We begin with a table of 10 point defects in crystals that contain cadmium and their maximum shift of a host atom and outward shift of the neighbours. The values come from calculations with PET-MAD-S 1.6, carried out in UPET.

```
crystal,crystal structure,defect,max. shift of a host atom (Å),mean outward shift of neighbours (Å)
CdSe2,Pa-3,"Cd vacancy, cell of 23 atoms",0.1,0.0
HgCdTe2,P1,"Hg vacancy (2-fold site), cell of 23 atoms",1.1,0.5
Be4CdCu,F-43m,"Cu-on-Be antisite, cell of 24 atoms",0.0,0.0
Cd3Os4Si3,C2/m,"Si vacancy (next to 2 Cd, 5 Os and 5 Si), cell of 29 atoms",0.3,-0.1
Ca2MgCdI2N2,Cmm2,"Mg-on-Ca antisite, cell of 32 atoms",0.2,-0.2
Cd4Te2SeS,Pm,"Te-on-S antisite, cell of 32 atoms",0.2,0.2
Cd2NF,R-3m,"F vacancy, cell of 27 atoms",0.2,0.0
ZnCdHgTe3,P3m1,"Cd vacancy, cell of 23 atoms",0.3,-0.3
Cd3TeSeS,P3m1,"Se-on-S antisite (site 2 of 2), cell of 36 atoms",0.1,0.1
CdPbTeSe,R3m,"Te-on-Se antisite, −0.5% biaxial strain in the (0001) plane, cell of 28 atoms",0.1,0.1
```

Among the crystals in the table, the Hg vacancy in HgCdTe2 has the largest outward shift of the neighbours (0.5 Å), and the Cd vacancy in ZnCdHgTe3 has the smallest outward shift of the neighbours (−0.3 Å). No clear connection between the maximum shift of a host atom and the outward shift of the neighbours can be seen among the crystals listed.